We calculated the Poisson's ratio, shear modulus and minimum optical phonon frequency of 9 crystals that contain vanadium with PET-MAD-S 1.6. The calculations were run in UPET 0.3.1, and the results are collected in the table below.

| crystal | structure | Poisson's ratio | shear modulus (GPa) | min. optical phonon at Γ (cm⁻¹) |
|---|---|---|---|---|
| V4C | Pm-3m | 0.459 | 17 | 188.62 |
| VInPb2O6 | P4/mmm | 0.369 | 46 | -468.12 |
| V2Ga | I4/mmm | 0.335 | 56 | 216.69 |
| NbVC | I-4m2 | 0.305 | 83 | 180.80 |
| TaV2 | cubic Laves | 0.301 | 79 | 146.33 |
| Mg2VBO6 | R3 | 0.266 | 75 | 211.66 |
| TaVCN | Cm | 0.217 | 189 | 213.60 |
| NbVN2 | Pmm2 | 0.177 | 224 | 258.56 |
| VWSi3Ge | Cm | 0.171 | 153 | 173.05 |

Of the crystals listed, V4C has the highest Poisson's ratio, at 0.459, and VWSi3Ge has the lowest Poisson's ratio, at 0.171. The shear modulus and the Poisson's ratio tend to run in opposite directions here. Where the shear modulus is higher, the Poisson's ratio is mostly lower. One exception is NbVC. Its shear modulus is higher than that of Mg2VBO6 (83 GPa against 75 GPa), yet its Poisson's ratio is higher (0.305 against 0.266). When checking the phonon frequencies below, look first for negative entries. Each of them marks an imaginary frequency, which means the structure is not stable in the form listed.